The table below lists Fermi velocity, volume per atom and density of states near the Fermi level for 11 crystals of two elements. All values were calculated at the PBE level with CP2K.

```
crystal  structure  mean Fermi velocity (×10⁵ m/s)  volume per atom (Å³)  DOS within 0.2 eV of the Fermi level (states/eV per atom)
TiAl          Cmcm                           3.257                  16.5                                                       0.79
ZrN        WC type                           3.148                  12.6                                                       0.76
ZrNi          Cmcm                           3.082                  16.9                                                       0.71
AlRh       WC type                           5.028                  14.3                                                       0.71
TiSe     NiAs type                           2.303                  17.4                                                       0.68
NbAg          Pmma                           4.599                  17.8                                                       0.64
SrGa2       P6/mmm                           5.319                  26.7                                                       0.46
ScAg2       I4/mmm                           5.093                  19.0                                                       0.41
VMn      CsCl type                           5.182                  12.0                                                       0.36
YC2         I4/mmm                           9.479                  14.0                                                       0.26
AgAu        P4/mmm                          11.962                  17.7                                                       0.24
```

In this table the Fermi velocity is highest for AgAu and lowest for TiSe, with values of 11.962 ×10⁵ m/s and 2.303 ×10⁵ m/s. A higher Fermi velocity mostly goes with a lower density of states near the Fermi level in this set. TiAl and TiSe do not follow this tendency. TiAl has the higher Fermi velocity (3.257 ×10⁵ m/s against 2.303 ×10⁵ m/s), but its density of states near the Fermi level (0.79 states/eV per atom) is higher than that of TiSe (0.68 states/eV per atom). For the 3 crystals in the table that contain silver, the Fermi velocity averages 7.218 ×10⁵ m/s. The remaining crystals average 4.600 ×10⁵ m/s.